**Summary of bulk modulus, elastic constant C44 and volume per atom for crystals of three elements**

Listed below are 11 crystals of three elements together with their bulk modulus, elastic constant C44 and volume per atom. Each value comes from a calculation with PET-OMat-S in UPET 0.3.1.

```json
[
  {"crystal": "ScAlN2 (P4/mmm)", "bulk modulus (GPa)": 209.2, "C44 (GPa)": 186.6, "volume per atom (Å³)": 10.21},
  {"crystal": "Al3InN4 (P4/mmm)", "bulk modulus (GPa)": 197.0, "C44 (GPa)": 180.6, "volume per atom (Å³)": 9.79},
  {"crystal": "ScTaO4 (I4_1md)", "bulk modulus (GPa)": 192.8, "C44 (GPa)": 93.3, "volume per atom (Å³)": 12.16},
  {"crystal": "CdNi3C (Pm-3m)", "bulk modulus (GPa)": 184.4, "C44 (GPa)": 46.9, "volume per atom (Å³)": 11.46},
  {"crystal": "Mn6FeNi (Pm-3)", "bulk modulus (GPa)": 122.5, "C44 (GPa)": 73.3, "volume per atom (Å³)": 10.85},
  {"crystal": "Co3NiSn4 (R3)", "bulk modulus (GPa)": 116.2, "C44 (GPa)": 42.4, "volume per atom (Å³)": 15.91},
  {"crystal": "Ce2AsN (R-3m)", "bulk modulus (GPa)": 96.7, "C44 (GPa)": 66.2, "volume per atom (Å³)": 20.66},
  {"crystal": "BaNiIr2 (R3m)", "bulk modulus (GPa)": 87.6, "C44 (GPa)": 10.8, "volume per atom (Å³)": 22.96},
  {"crystal": "ScGe3B3 (R3m)", "bulk modulus (GPa)": 87.0, "C44 (GPa)": 19.3, "volume per atom (Å³)": 16.90},
  {"crystal": "NaZrS2 (R3m)", "bulk modulus (GPa)": 58.1, "C44 (GPa)": 21.7, "volume per atom (Å³)": 20.29},
  {"crystal": "Ga2InBi3 (I-4m2)", "bulk modulus (GPa)": 33.4, "C44 (GPa)": 20.9, "volume per atom (Å³)": 35.99}
]
```

At the upper end of the elastic constant C44 values is ScAlN2, with 186.6 GPa. At the lower end is BaNiIr2, with 10.8 GPa. In most cases, a higher bulk modulus goes together with a higher elastic constant C44. One exception: BaNiIr2 has a higher bulk modulus than NaZrS2 (87.6 GPa against 58.1 GPa), while the elastic constant C44 of BaNiIr2 is lower (10.8 GPa against 21.7 GPa). Splitting the table by whether the crystals contain nitrogen gives 3 crystals with a mean elastic constant C44 of 144.5 GPa, and a mean of 41.1 GPa for the rest.